The table lists the Debye temperature, bulk modulus, elastic constant C44 and density of 9 crystals of three elements, calculated with CHGNet 0.3.0 in the chgnet package.

| crystal | structure | elastic Debye temperature (K) | bulk modulus (GPa) | C44 (GPa) | density (g/cm³) |
|---|---|---|---|---|---|
| Mg2Cd3Te5 | I-4m2 | 89 | 36.7 | 4 | 4.793 |
| ZnCd3Se4 | P-43m | 109 | 47.5 | 5 | 5.292 |
| LiNbO3 | R-3 | 298 | 65.6 | 6 | 4.201 |
| Ba3PbO | Pm-3m | 125 | 32.7 | 7 | 6.166 |
| BaCd2P2 | P-3m1 | 156 | 34.5 | 9 | 5.343 |
| Ca3PbO | Pm-3m | 232 | 63.1 | 21 | 4.870 |
| Ba2PbO4 | I4/mmm | 270 | 85.5 | 27 | 7.013 |
| Mg3NiO4 | Pm-3m | 631 | 136.4 | 78 | 4.265 |
| Mg3ZnO4 | Pm-3m | 630 | 133.3 | 80 | 4.295 |

On the whole, entries whose Debye temperature is higher also show a higher bulk modulus. Despite a Debye temperature of 125 K, higher than the 89 K of Mg2Cd3Te5, Ba3PbO has a bulk modulus of 32.7 GPa, which is lower than the 36.7 GPa of Mg2Cd3Te5. Likewise, the bulk modulus of BaCd2P2 is lower than that of ZnCd3Se4 (34.5 GPa against 47.5 GPa), even though BaCd2P2 has the higher Debye temperature, 156 K compared with 109 K.